# Surface energy and mean nearest-neighbour distance of films with (11-20) faces

Given below are surface energy and mean nearest-neighbour distance of 12 films with (11-20) faces, as calculated with PET-OMat-S using UPET 0.3.1.

```
crystal            crystal structure   film  surface energy (J/m²)  mean nearest-neighbour distance (Å)
MnCdS2(11-20)                    R3m  8.2 Å                  0.395                                2.404
GePb3C2(11-20)                  P3m1  8.0 Å                  0.477                                2.333
Si3C(11-20)                      R3m  9.9 Å                  0.788                                2.004
MgZr(11-20)                     R-3m  6.1 Å                  1.226                                2.930
Al5Ni2(11-20)                   R-3m  5.7 Å                  1.279                                2.447
Hf2NiPtSn2(11-20)                R3m  4.4 Å                  1.574                                2.548
CoPd(11-20)                     R-3m  5.4 Å                  1.702                                2.465
FePd(11-20)                     R-3m  5.4 Å                  1.731                                2.515
TiN(11-20)                   WC type  5.7 Å                  2.107                                1.999
TaP(11-20)                   WC type  8.2 Å                  2.351                                2.501
CoRh(11-20)                  WC type  9.2 Å                  2.364                                2.516
MnCo(11-20)                  WC type  3.7 Å                  2.805                                2.292
```

The largest mean nearest-neighbour distance is found for MgZr(11-20) (2.930 Å), the smallest for TiN(11-20) (1.999 Å). In this table, the mean nearest-neighbour distance does not follow the surface energy in any clear way.